This log entry collects the Young's modulus, basal-plane lattice thermal conductivity at 300 K, elastic constant C33 and Poisson's ratio of 13 crystals of space group P3m1, calculated at the PBEsol level in VASP.

```
crystal     Young's modulus (GPa)  basal-plane lattice thermal conductivity at 300 K (W/(m K))  C33 (GPa)  Poisson's ratio
AlBPN                       281.4                                                        231.5        392             0.23
GaBPN                       290.2                                                        159.7        441             0.21
Al3AsP2                     111.0                                                         52.6        158             0.27
MgZnO2                      116.8                                                         45.8        175             0.35
GaAlAs2                     101.3                                                         35.0        151             0.26
Al2GaSb3                     74.8                                                         33.7        104             0.27
Zn3TeS2                      77.4                                                         11.0        124             0.30
In6SbAs3P2                   65.5                                                         10.7        110             0.30
MgZnTe2                      41.3                                                          7.8         79             0.34
Zn3Te2S                      66.5                                                          7.5        106             0.30
Mg2Zn2TeS3                   53.6                                                          6.0        106             0.34
Cd3TeS2                      41.4                                                          4.8         85             0.37
MgCdHgSe3                    40.3                                                          2.2         77             0.37
```

Sorting by basal-plane lattice thermal conductivity at 300 K roughly sorts by Young's modulus as well, with a higher basal-plane lattice thermal conductivity at 300 K usually meaning a higher Young's modulus. Compared with Mg2Zn2TeS3, MgZnTe2 has a higher basal-plane lattice thermal conductivity at 300 K, 7.8 W/(m K) against 6.0 W/(m K), and nevertheless a lower Young's modulus, 41.3 GPa against 53.6 GPa. Among the 4 crystals that contain phosphorus, the mean basal-plane lattice thermal conductivity at 300 K comes to 113.6 W/(m K), while the others have a mean of 17.1 W/(m K). The highest basal-plane lattice thermal conductivity at 300 K in the table belongs to AlBPN (231.5 W/(m K)), the lowest basal-plane lattice thermal conductivity at 300 K to MgCdHgSe3 (2.2 W/(m K)).

Not all of these crystals are known to be makeable, and calculations like these cannot tell. Some are paper crystals only.